Hafnium vacancies: defect formation energy, outward shift of the neighbours and maximum gap near the Fermi level

In this exercise we look at 12 hafnium vacancies. For each one, the defect formation energy, outward shift of the neighbours and maximum gap near the Fermi level were calculated with PBEsol, using VASP 6.6.1.

```
crystal    crystal structure                                      defect  defect formation energy (eV)  mean outward shift of neighbours (Å)  max. gap near the Fermi level (eV)
HfPtSi          half-Heusler                Hf vacancy, cell of 23 atoms                           5.3                                  −0.1                                0.86
Hf2Si3C5                P3m1  Hf vacancy (site 1 of 2), cell of 29 atoms                           7.8                                  −0.1                                0.76
Hf5GeN8                   Pm  Hf vacancy (site 3 of 5), cell of 27 atoms                           9.5                                   0.4                                0.91
Hf3Si3N8                  R3                Hf vacancy, cell of 27 atoms                          11.4                                   0.1                                2.17
HfZn2GeO6                 R3                Hf vacancy, cell of 39 atoms                          15.2                                   0.1                                2.87
ZrHf2TiO8              I-42m                Hf vacancy, cell of 23 atoms                          15.4                                   0.3                                3.07
HfGeO4                I4_1/a                Hf vacancy, cell of 23 atoms                          15.8                                   0.3                                3.42
HfO2                P4_2/nmc                Hf vacancy, cell of 23 atoms                          16.7                                   0.1                                3.52
ZrHf3O8                I-42m  Hf vacancy (site 1 of 2), cell of 23 atoms                          17.0                                   0.3                                3.58
Ba2ZrHfO6              Fm-3m                Hf vacancy, cell of 39 atoms                          17.2                                   0.1                                3.60
ZrHf2SnO8               Pmmm  Hf vacancy (site 2 of 2), cell of 23 atoms                          18.0                                   0.2                                1.96
ZrHfO4                  C2/m                Hf vacancy, cell of 35 atoms                          18.3                                   0.2                                3.14
```

Comparing the columns, crystals with a higher defect formation energy mostly have a larger maximum gap near the Fermi level as well. Compare the Hf vacancy in ZrHf2SnO8 and the Hf vacancy in HfGeO4. The Hf vacancy in ZrHf2SnO8 has the higher defect formation energy, 18.0 eV against 15.8 eV. But its maximum gap near the Fermi level, 1.96 eV, is smaller than the 3.42 eV of the Hf vacancy in HfGeO4. Of all the crystals listed, the Hf vacancy in Ba2ZrHfO6 has the largest maximum gap near the Fermi level, 3.60 eV, while the Hf vacancy in Hf2Si3C5 has the smallest, 0.76 eV. A useful pair to look at is the Hf vacancy in ZrHf2SnO8 and the Hf vacancy in ZrHfO4. With a defect formation energy of 18.0 eV and 18.3 eV they are close, yet the maximum gap near the Fermi level is 1.96 eV for the Hf vacancy in ZrHf2SnO8 and 3.14 eV for the Hf vacancy in ZrHfO4.